The values in this table were calculated, not taken from elsewhere: minimum direct gaps for 11 crystals that contain selenium, from PBEsol runs in GPAW 26.7.0. The structures were not relaxed in these runs, as that had already been done with r2SCAN. The mean atomic mass did not need a calculation and simply followed from the chemical formula.

| crystal | minimum direct gap (eV) | mean atomic mass (u) |
|---|---|---|
| Pb4TeSe2S (C2/m) | 0.47 | 143.3 |
| Pb6Te2SeS3 (C2/m) | 0.43 | 139.5 |
| InTlSe2 (I4/mcm) | 0.53 | 119.3 |
| MgPb4Se2S3 (Cm) | 1.03 | 110.7 |
| Cd6Se5S (Cm) | 0.46 | 91.8 |
| ZnIn2Se4 (I-42m) | 0.83 | 87.3 |
| AlAgSe2 (I-42d) | 1.12 | 73.2 |
| K2SeBr6 (Fm-3m) | 1.81 | 70.7 |
| CuBSe2 (I-42d) | 1.58 | 58.1 |
| Na2Se (antifluorite) | 2.01 | 41.7 |
| BaMgSe2O7 (Ama2) | 0.63 | 39.2 |

In terms of minimum direct gap, Na2Se was at the top with 2.01 eV and Pb6Te2SeS3 at the bottom with 0.43 eV. Crystals with a larger minimum direct gap mostly had a lower mean atomic mass.

One exception was AlAgSe2: its minimum direct gap was larger than that of BaMgSe2O7 (1.12 eV against 0.63 eV), yet its mean atomic mass was higher (73.2 u against 39.2 u). Another exception was InTlSe2. Its minimum direct gap of 0.53 eV was larger than the 0.46 eV of Cd6Se5S, but its mean atomic mass, 119.3 u, was higher than the 91.8 u of Cd6Se5S. Averaged over the 4 crystals that contain sulfur, the minimum direct gap was 0.60 eV. For the others the mean was 1.22 eV.